Table of bulk modulus, shear modulus and elastic constant C33 for crystals that contain tungsten

The table lists the bulk modulus, shear modulus and elastic constant C33 of 18 crystals that contain tungsten, calculated with PET-MAD-S 1.6 in UPET. Some of these crystals exist only on paper, and the calculations did not show whether all of them can be made.

```
crystal             bulk modulus (GPa)  shear modulus (GPa)  C33 (GPa)
HfWC2 (P4/mmm)                   295.3                  152     656.81
VW2N3 (R32)                      329.1                  150     655.01
TiTa2W2C5 (I4/mmm)               293.1                  167     616.80
Ti3WN4 (P-3m1)                   285.1                  182     571.34
W2MoN3 (R3)                      251.5                   68     558.04
WMoB4 (R3m)                      254.9                  189     527.88
Hf2WMoN4 (P-6m2)                 258.6                  163     527.50
WP (WC type)                     253.3                  130     486.57
W2Si3Ge (P4mm)                   191.3                  167     456.18
W2SiC (P-6m2)                    277.9                  147     443.90
RuWN2 (P6_3/mmc)                 307.6                   85     435.71
HfNbW4C6 (P3m1)                  289.3                  137     435.04
TiWC (R3m)                       230.3                   72     411.33
TaW2Mo3 (P4/mmm)                 206.4                   99     341.19
Zr2Ti2NbWN6 (P3m1)               231.2                   92     338.11
Al5RhW2 (P4/mmm)                 165.8                   80     295.80
TiAlWC (R3m)                     151.6                   93     293.08
Cu2WSnO6 (R-3)                   200.2                   82     239.03
```

The lowest bulk modulus in the table belonged to TiAlWC (151.6 GPa), the highest to VW2N3 (329.1 GPa). A higher bulk modulus tended to go with a higher elastic constant C33. This did not hold for RuWN2 and W2MoN3. RuWN2 had a higher bulk modulus (307.6 GPa, against 251.5 GPa for W2MoN3), and yet its elastic constant C33 was lower: 435.71 GPa against 558.04 GPa.